**Crystals of space group I4_1md: band gaps**

We calculated the band gaps of 7 crystals of space group I4_1md. The method was PBEsol, and the program was GPAW. All calculations start from structures that r2SCAN had already relaxed. The mean atomic mass is given for reference. It is obtained from the formula, not from the calculations.

| crystal | band gap (eV) | mean atomic mass (u) |
|---|---|---|
| TaP | 0.000 | 105.96 |
| Ga2TeSe2 | 1.726 | 85.00 |
| HfSnO4 | 2.089 | 60.20 |
| IrWO4 | 0.000 | 73.34 |
| Ga2TeS2 | 2.060 | 66.23 |
| NaLuSeS | 1.800 | 77.25 |
| TaAs | 0.000 | 127.94 |

The mean atomic mass generally decreases with increasing band gap. This holds for most, though not necessarily all, of the crystals. Compare Ga2TeSe2 with IrWO4. The band gap is 1.726 eV for Ga2TeSe2 and 0.000 eV for IrWO4. The mean atomic mass, however, is 85.00 u for Ga2TeSe2 and 73.34 u for IrWO4, so that of Ga2TeSe2 is higher.